Listed below are change in volume per atom and distance to the site's neighbours for 12 antimony-doped crystals. None of the values is measured, since all come from CHGNet 0.3.0+D3(BJ) calculations in the chgnet package.

```
crystal    crystal structure                      defect  change in volume (%)  mean distance to neighbours (Å)
TiSiC2                  P3m1  Sb-doped, cell of 48 atoms                 1.799                            2.094
MgGeN2                  R-3m  Sb-doped, cell of 28 atoms                 5.404                            2.327
SiSeS                   P3m1  Sb-doped, cell of 27 atoms                 2.984                            2.582
Cd3HgSeS3               P3m1  Sb-doped, cell of 32 atoms                 1.004                            2.661
ZrSnSe2S2               P3m1  Sb-doped, cell of 24 atoms                 0.580                            2.682
WMoSe3S                 P3m1  Sb-doped, cell of 24 atoms                 2.957                            2.704
Hg3AsSe4I             P6_3mc  Sb-doped, cell of 36 atoms                -0.959                            2.750
Mo2Se3S                 P3m1  Sb-doped, cell of 24 atoms                -1.125                            2.787
Mo2TeSeS2               P3m1  Sb-doped, cell of 24 atoms                -0.860                            2.792
W3MoSeS7                P3m1  Sb-doped, cell of 48 atoms                -0.501                            2.815
ZrHfSe2S2               P3m1  Sb-doped, cell of 24 atoms                -2.269                            2.903
BiTeF                 P6_3mc  Sb-doped, cell of 24 atoms                -0.432                            3.043
```

In most cases, a larger distance to the site's neighbours goes with a smaller change in volume per atom. One exception concerns Sb-doped BiTeF and Sb-doped Mo2Se3S. Of the two, Sb-doped BiTeF has the larger distance to the site's neighbours, at 3.043 Å compared with 2.787 Å. Its change in volume per atom of -0.432 % is nevertheless larger than the -1.125 % found for Sb-doped Mo2Se3S. Sb-doped SiSeS likewise breaks the pattern relative to Sb-doped TiSiC2. It has the larger distance to the site's neighbours of the two, 2.582 Å compared with 2.094 Å. Its change in volume per atom is nonetheless larger, 2.984 % compared with 1.799 %. The mean distance to the site's neighbours is 2.742 Å over the 9 crystals that contain selenium. Over all other crystals it is 2.488 Å. Across the table, the distance to the site's neighbours is largest for Sb-doped BiTeF and smallest for Sb-doped TiSiC2. The two values are 3.043 Å and 2.094 Å.